This table lists effective electron mass and minimum direct gap for 7 crystals of three elements. All values were calculated with LDA in Quantum ESPRESSO. Geometries were taken from an r2SCAN relaxation done beforehand.

\begin{tabular}{lrr}
\hline
crystal & electron mass (mₑ) & minimum direct gap (eV) \\
\hline
BaCu2S2 (I4/mmm) & 0.203 & 0.41 \\
MgCdO2 (Pmmn) & 0.216 & 1.58 \\
ScInO3 (P3m1) & 0.346 & 2.14 \\
Ca2OF2 (Cmmm) & 0.596 & 3.15 \\
HfSiO4 (P-3m1) & 0.793 & 3.79 \\
YAlO3 (Imma) & 0.759 & 4.27 \\
ZrHf3O8 (P-42m) & 0.847 & 4.44 \\
\hline
\end{tabular}

The effective electron mass ranges from 0.203 mₑ for BaCu2S2 to 0.847 mₑ for ZrHf3O8. Crystals with a larger effective electron mass mostly have a larger minimum direct gap as well. HfSiO4 and YAlO3 are one exception to this. The effective electron mass of HfSiO4 is larger (0.793 mₑ against 0.759 mₑ). Its minimum direct gap is smaller (3.79 eV against 4.27 eV).